Band gaps of crystals of space group C2/c

In the following table, 8 crystals of space group C2/c are compared by their band gaps. These values come from calculations with PBE in FLEUR MaX-R8.1. For the relaxation of the crystal structures, PBEsol was used, a different method from the one behind these values. The mean atomic mass does not come from the calculations, since it is fixed by the chemical formula.

```
crystal  mean atomic mass (u)  band gap (eV)
Ag2GeO2                  64.1            1.2
Co2Os                   102.7            0.0
AlIn2N3                  49.8            1.0
AgS                      70.0            0.0
AuPt3                   195.6            0.0
NaSi                     25.5            1.1
BaS2                     67.2            1.5
Fe2Pd                    72.7            0.0
```

When the crystals are compared, those with a larger band gap usually show a lower mean atomic mass, though there may be exceptions. BaS2 and AlIn2N3 go against this tendency. BaS2 has the larger band gap of the two (1.5 eV against 1.0 eV), but its mean atomic mass (67.2 u) is higher than that of AlIn2N3 (49.8 u). It is common for PBE to give band gaps that are smaller than those found in measurements.